The table lists 8 films with (010) faces together with their electron affinity, band gap and ionisation energy, calculated with SCAN in VASP. Before these calculations, the structures were relaxed with r2SCAN.

| crystal | crystal structure | film | electron affinity (eV) | band gap (eV) | ionisation energy (eV) |
|---|---|---|---|---|---|
| CaH2(010) | Pnma | 7.1 Å | 1.12 | 3.671 | 4.794 |
| SiGe(010) | Ama2 | 11.1 Å, H-capped | 3.62 | 1.304 | 4.928 |
| AlIn2As2P(010) | Imm2 | 18.7 Å | 3.96 | 1.192 | 5.152 |
| CaCd2C3N6(010) | C2/m | 16.0 Å | 2.62 | 2.814 | 5.430 |
| AlGa2As2P(010) | Cm | 5.9 Å | 4.91 | 0.581 | 5.488 |
| Ta2O5(010) | Cmmm | 6.6 Å | 3.61 | 2.307 | 5.918 |
| RbAuI3(010) | C2/m | 11.8 Å | 5.04 | 1.114 | 6.156 |
| Ge2SnN4(010) | P2_1/m | 6.4 Å | 5.37 | 0.861 | 6.235 |

Of all crystals listed, CaH2(010) has the largest band gap (3.671 eV) and AlGa2As2P(010) the smallest (0.581 eV). The electron affinity and the band gap tend to move in opposite directions across the table. Of RbAuI3(010) and AlGa2As2P(010), it is RbAuI3(010) that has the larger electron affinity (5.04 eV, against 4.91 eV for AlGa2As2P(010)). Its band gap, however, is larger: 1.114 eV against 0.581 eV.